**Table of iridium-doped crystals with their change in volume per atom, distance to the site's neighbours and substitution energy**

I calculated the change in volume per atom, distance to the site's neighbours and substitution energy for 9 iridium-doped crystals with PBEsol, using the unnamed code, and put the results in the table below.

```
crystal     crystal structure                      defect  change in volume (%)  mean distance to neighbours (Å)  substitution energy (eV)
Cu2ZnSnSe4                I-4  Ir-doped, cell of 40 atoms                 0.705                           2.3821                     2.441
Al3Ru4Mo               I4/mmm  Ir-doped, cell of 32 atoms                 0.126                           2.6195                    -0.548
Hf4Co7Ge6               Im-3m  Ir-doped, cell of 34 atoms                 0.995                           2.5264                    -0.620
TiCo2             cubic Laves  Ir-doped, cell of 24 atoms                 2.056                           2.4010                    -0.342
Ta2O5                    Cmmm  Ir-doped, cell of 28 atoms                -0.737                           1.9475                     8.585
Ru                        hcp  Ir-doped, cell of 36 atoms                 0.144                           2.6701                    -0.234
CoSi2                fluorite  Ir-doped, cell of 24 atoms                 2.608                           2.4258                     0.277
Ti2Pt2SiGe              P-4m2  Ir-doped, cell of 24 atoms                -0.046                           2.5217                     0.700
BaPtSi3                  I4mm  Ir-doped, cell of 25 atoms                -0.261                           2.4071                     0.399
```

There is a general tendency for the substitution energy to be lower where the distance to the site's neighbours is larger, with some exceptions. It doesn't hold for Ir-doped Ti2Pt2SiGe and Ir-doped TiCo2. With 2.5217 Å against 2.4010 Å, Ir-doped Ti2Pt2SiGe has the larger distance to the site's neighbours of the two, yet its substitution energy (0.700 eV) is higher than that of Ir-doped TiCo2 (-0.342 eV). The largest distance to the site's neighbours here belongs to Ir-doped Ru, at 2.6701 Å. The smallest distance to the site's neighbours belongs to Ir-doped Ta2O5, at 1.9475 Å.